We calculated the mean nearest-neighbour distance, formation energy and density of states near the Fermi level for 11 crystals of space group R-3m that contain bismuth with PBEsol in VASP. The results are given in the table.

| crystal | mean nearest-neighbour distance (Å) | formation energy (eV/atom) | DOS within 0.2 eV of the Fermi level (states/eV per atom) |
|---|---|---|---|
| GaBiN2 | 2.28 | 0.40 | 0.08 |
| Bi2Se3 | 2.89 | 0.01 | 0.25 |
| NaAg4Bi2 | 2.91 | -0.03 | 0.28 |
| Bi2SbCl | 3.08 | -0.12 | 0.63 |
| SnBi3 | 3.14 | 0.02 | 0.54 |
| MgSn2Bi2 | 3.05 | -0.04 | 0.36 |
| Bi2P2S3 | 2.68 | 0.03 | 0.28 |
| LiBi | 3.03 | -0.36 | 0.38 |
| Mg6BiAs3 | 2.68 | -0.35 | 0.13 |
| Mg4GaBi | 2.75 | -0.16 | 0.17 |
| Ag2Bi | 2.88 | 0.16 | 0.31 |

Of all entries, Bi2SbCl had the highest density of states near the Fermi level (0.63 states/eV per atom) and GaBiN2 the lowest density of states near the Fermi level (0.08 states/eV per atom). As a rule, though not without exceptions, the crystals with the larger mean nearest-neighbour distance were also those with the higher density of states near the Fermi level. Comparing Bi2Se3 with Bi2P2S3 gave a counterexample. The mean nearest-neighbour distance of Bi2Se3, 2.89 Å, was larger than that of Bi2P2S3, 2.68 Å, whereas its density of states near the Fermi level, 0.25 states/eV per atom, was lower than the 0.28 states/eV per atom found for Bi2P2S3. For Bi2SbCl and MgSn2Bi2, the mean nearest-neighbour distance hardly differed (3.08 Å against 3.05 Å), yet the density of states near the Fermi level was 0.63 states/eV per atom for the first and 0.36 states/eV per atom for the second.